## Comparison of minimum direct gaps across crystals that contain selenium

Calculations with RPBE in GPAW 26.7.0 were carried out for 12 crystals that contain selenium, and the resulting minimum direct gaps are tabulated below. The crystal structures had been relaxed with PBE+D3(BJ) before these calculations were made. No calculation is needed for the mean atomic mass, which is determined by the formula of each crystal.

| crystal | structure | minimum direct gap (eV) | mean atomic mass (u) |
|---|---|---|---|
| ZrSeS | P3m1 | 1.250 | 67.4 |
| MoSeS | R3m | 1.646 | 69.0 |
| ZrSnSe3S | P3m1 | 0.944 | 79.8 |
| GaIn3Se4 | Cm | 0.443 | 91.3 |
| SnSe2 | CdI2 type | 0.934 | 92.2 |
| In6Se5S | Cm | 0.481 | 93.0 |
| WSeS | R3m | 1.810 | 98.3 |
| WSeS | P-3m1 | 1.714 | 98.3 |
| W2Se3S | Cm | 1.314 | 106.1 |
| WSe2 | P6_3/mmc | 1.565 | 113.9 |
| WTeSe | P-3m1 | 1.363 | 130.1 |
| Bi2Se3 | R-3m | 0.203 | 131.0 |

If the crystals are sorted by minimum direct gap, the values of mean atomic mass show no recognisable trend.